Below you will find 19 crystals that contain nickel. Their mean nearest-neighbour distance and degree of spin polarisation near the Fermi level were calculated with PBE, and VASP 6.6.1 was the program used.

| crystal | mean nearest-neighbour distance (Å) | degree of spin polarisation (%) |
|---|---|---|
| FeNi4 (C2/m) | 2.4899 | 73.7 |
| NiPd (Pmmn) | 2.5490 | 80.1 |
| Ba2FeNiO6 (P4/mmm) | 2.1187 | 65.5 |
| Fe2Ni3Pt2 (I4/mmm) | 2.5624 | 66.6 |
| Fe2Co3Ni3 (R-3m) | 2.4076 | 78.2 |
| Mn2CoNi (Pmm2) | 2.4345 | 3.3 |
| Ga2Fe3Co3Ni2 (P4mm) | 2.4674 | 46.5 |
| Fe2Ni3 (P-3m1) | 2.4998 | 68.0 |
| Mn2NiAuPb2 (R3m) | 2.6202 | 5.5 |
| MnFeCo3Ni3 (P-4m2) | 2.4951 | 24.6 |
| Ni3Au (Fm-3m) | 2.5497 | 66.1 |
| MnNiTe2 (P-3m1) | 2.7247 | 28.4 |
| Fe2Ni3Pt3 (P-4m2) | 2.6065 | 58.6 |
| FeNi3 (Pmmn) | 2.4882 | 63.1 |
| FeNi2 (cubic Laves) | 2.4491 | 72.4 |
| CoNiCu2 (Pmm2) | 2.4847 | 55.3 |
| MnNi4Ag3 (I4/mmm) | 2.6628 | 56.0 |
| Ni3Pt (C2/c) | 2.5197 | 73.4 |
| MnFe2Ni3 (P2/m) | 2.4892 | 32.7 |

Among these crystals, MnNiTe2 has the largest mean nearest-neighbour distance (2.7247 Å). The smallest value, 2.1187 Å, is found for Ba2FeNiO6. Comparing mean nearest-neighbour distance and degree of spin polarisation near the Fermi level in this table, no clear relation between the two appears. Even with almost the same mean nearest-neighbour distance, 2.4998 Å for Fe2Ni3 and 2.4892 Å for MnFe2Ni3, these two crystals differ clearly in degree of spin polarisation near the Fermi level, at 68.0 % and 32.7 %.